## Crystals of space group P-4m2: density and volume per atom

With PBEsol in Quantum ESPRESSO 7.5, the density and volume per atom were calculated for 13 crystals of space group P-4m2. The table collects the results.

```
crystal,density (g/cm³),volume per atom (Å³)
YGaP2,3.7,25.03
Li3Ti8O16,3.8,10.79
Y2V2S3O3,4.4,16.05
Al2In4Sb4PN,5.3,27.25
GaAsN2,5.5,12.93
InCuTe2,6.1,29.71
GaInBi2,7.2,34.83
Zr2TaGeO8,7.2,10.83
SiPb3,7.7,35.04
AlIn5Bi6,8.9,28.70
MnFeNi3Pd3,10.0,12.53
FeCo3Ni3Pt,11.2,11.15
TaW7,18.9,16.15
```

Sorting the entries by volume per atom does not put them in any recognisable order of density. Mean atomic mass divided by volume per atom gives the density. Expressed with u and Å³, the quotient is multiplied by 1.6605 to yield g/cm³. Similar volume per atom (16.05 Å³ for Y2V2S3O3, 16.15 Å³ for TaW7) goes here with a clearly different density (4.4 g/cm³ and 18.9 g/cm³).